## Minimum direct gap, ionisation energy and electron affinity of films with (11-20) faces

Each row of the table is one of 9 films with (11-20) faces, and the columns give the minimum direct gap, ionisation energy and electron affinity. These values were obtained by calculation with LDA in SIESTA 5.4.2. Before these calculations, the crystal structures had been relaxed with a different method, HSE06.

\begin{tabular}{lrrrrr}
\hline
crystal & crystal structure & film & minimum direct gap (eV) & ionisation energy (eV) & electron affinity (eV) \\
\hline
CuScO2(11-20) & R-3m & 9.6 Å & 2.41 & 4.74 & 2.330 \\
ZnHgS2(11-20) & R3m & 4.0 Å & 2.20 & 6.14 & 3.935 \\
Zn2Cd2SeS3(11-20) & R3m & 8.0 Å & 1.91 & 6.01 & 4.100 \\
RbGaSbH(11-20) & P3m1 & 8.7 Å & 1.61 & 4.02 & 2.612 \\
MgSnPbSe3(11-20) & P3m1 & 8.3 Å & 1.55 & 4.88 & 3.572 \\
ZnInAsSe(11-20) & R3m & 8.3 Å & 1.33 & 5.45 & 4.122 \\
BaMg2As2(11-20) & P-3m1 & 6.7 Å & 0.93 & 3.67 & 3.074 \\
ZnInAsTe(11-20) & R3m & 6.4 Å & 0.79 & 5.22 & 4.426 \\
Mg3N2(11-20) & R-3c & 5.4 Å & 0.35 & 2.69 & 2.337 \\
\hline
\end{tabular}

Of all the crystals listed, ZnHgS2(11-20) has the highest ionisation energy and Mg3N2(11-20) the lowest ionisation energy, with 6.14 eV and 2.69 eV. As a rough rule, crystals with a higher ionisation energy also tend to have a larger electron affinity. The trend breaks for ZnHgS2(11-20) and ZnInAsTe(11-20): ZnHgS2(11-20) has a higher ionisation energy (6.14 eV, against 5.22 eV for ZnInAsTe(11-20)), but the electron affinity of ZnHgS2(11-20) is smaller, at 3.935 eV against 4.426 eV. Averaged over the 4 crystals that contain zinc, the ionisation energy is 5.71 eV, compared with 4.00 eV for the remaining crystals.